Calculated static permittivity, effective hole mass and bulk modulus for crystals that contain gallium

None of the numbers in this table were measured. They are the static permittivity, effective hole mass and bulk modulus of 7 crystals that contain gallium, computed with PBEsol in VASP 6.6.1.

```
crystal     structure  static relative permittivity  hole mass (mₑ)  bulk modulus (GPa)
YGaO3            Pnma                         19.90             1.1               191.8
YGaN2            R-3m                         50.77             0.7               186.2
YAl2GaN4         C2/m                         65.41             0.4               206.3
Li2GaInTe4        I-4                         10.06             0.4                27.7
GaAlP2         Pmn2_1                         11.55             0.3                85.6
Al2GaAsP2       I-4m2                         11.69             0.3                80.9
AlGa2P3          Imm2                         11.94             0.3                85.6
```

The bulk modulus ranges from 27.7 GPa for Li2GaInTe4 up to 206.3 GPa for YAl2GaN4. As a rule of thumb, the bulk modulus follows the static permittivity here. A crystal whose static permittivity is higher mostly has a bulk modulus that is higher. Compare YGaN2 and YGaO3: the static permittivity is higher for YGaN2 (50.77, against 19.90), while the bulk modulus is lower (186.2 GPa, against 191.8 GPa).